In this exercise we look at 7 point defects in crystals that contain scandium. Their gap between filled and empty levels and defect formation energy were calculated with r2SCAN, using VASP, and are listed in the table.

```
crystal      crystal structure                                            defect  gap between filled and empty levels (eV)  defect formation energy (eV)
ScAl2InN4                 P3m1                      In vacancy, cell of 31 atoms                                     0.236                          5.81
ScZrTaO6                P4_2nm               Sc-on-Zr antisite, cell of 36 atoms                                     0.000                          2.55
BaSc2Se4O12                P-1                  O interstitial, cell of 39 atoms                                     4.270                          0.00
YScSi2O7                    C2                  O interstitial, cell of 34 atoms                                     4.630                          1.74
Y2Sc4O9                     R3  Sc-on-Y antisite (7-fold site), cell of 60 atoms                                     4.115                          0.29
ScAl3N4                  Pm-3m        N vacancy (next to 6 Al), cell of 31 atoms                                     0.000                          6.30
ScAlIn3N5                  R3m         N vacancy (site 1 of 5), cell of 29 atoms                                     0.000                          4.78
```

The defect formation energy ranges from 0.00 eV for the O interstitial in BaSc2Se4O12 to 6.30 eV for the N vacancy in ScAl3N4. A larger gap between filled and empty levels mostly goes with a lower defect formation energy in this table. The In vacancy in ScAl2InN4 goes against this tendency. Its gap between filled and empty levels is larger than that of the Sc-on-Zr antisite in ScZrTaO6 (0.236 eV against 0.000 eV), yet its defect formation energy, 5.81 eV, is higher than the 2.55 eV of the Sc-on-Zr antisite in ScZrTaO6. The 4 crystals that contain oxygen have a mean defect formation energy of 1.15 eV. For the others, the mean is 5.63 eV. Each defect is neutral, and its energy is counted for atoms exchanged with the pure elements.